Computed longitudinal speed of sound, transverse speed of sound and elastic constant C12 for crystals that contain cobalt

Using MACE-MPA-0 in MACE 0.3.16, we calculated the longitudinal speed of sound, transverse speed of sound and elastic constant C12 of 10 crystals that contain cobalt, and the results are listed below.

| crystal | structure | longitudinal speed of sound (km/s) | transverse speed of sound (km/s) | C12 (GPa) |
|---|---|---|---|---|
| AlCoCuRh | F-43m | 5.65 | 2.84 | 154.1 |
| CoNiMo | I4mm | 5.39 | 2.69 | 101.2 |
| Co2Cu | P-6m2 | 5.44 | 2.83 | 153.3 |
| Co2NiRh | P3m1 | 5.96 | 3.18 | 161.3 |
| Al4CoRh | P4/mmm | 6.86 | 3.78 | 53.2 |
| Co6WMo | P-6m2 | 6.23 | 3.45 | 153.7 |
| CoCu | P4/nmm | 5.11 | 2.73 | 117.5 |
| CoCu2Pt | P4mm | 4.60 | 2.42 | 78.5 |
| Nb2Co8CuMo | P-4m2 | 5.80 | 2.91 | 140.5 |
| In2Fe4Co | R-3m | 4.91 | 2.47 | 101.3 |

On the whole, longitudinal speed of sound and transverse speed of sound go together here: where the longitudinal speed of sound is higher, the transverse speed of sound is usually higher too. Exceptions exist. Take CoNiMo: its longitudinal speed of sound, 5.39 km/s, is higher than that of CoCu, 5.11 km/s. Yet its transverse speed of sound, 2.69 km/s, is lower than that of CoCu, 2.73 km/s.